# Calculated Poisson's ratios for crystals of space group Fm-3m

For this comparison I took 12 crystals of space group Fm-3m and calculated their Poisson's ratios with WC, using SIESTA 5.4.2. Unlike the other values, the mean atomic mass comes straight from the chemical formula.

```
crystal     Poisson's ratio  mean atomic mass (u)
Cs2AgBiBr6           0.3371                   106
KLaTi2O6             0.2511                    37
Ca6Sb2AsN            0.2129                    57
TaFe3                0.3341                    87
Cs2AgAsBr6           0.3173                    93
Cs2InAgBr6           0.3243                    97
BaSrHf2O6            0.2396                    68
TiCu3                0.3525                    60
HfNbF6               0.3776                    48
Ba2ZrSnO6            0.2416                    58
HfVF6                0.3437                    43
K2TaBiO6             0.2012                    56
```

The mean atomic mass tells me little about the Poisson's ratio here. The two do not seem to be related in any clear way. Splitting the table in two, I get a mean Poisson's ratio of 0.2334 for the 4 crystals that contain oxygen and of 0.3249 for the rest. The highest Poisson's ratio in the table belongs to HfNbF6, at 0.3776, and the lowest to K2TaBiO6, at 0.2012.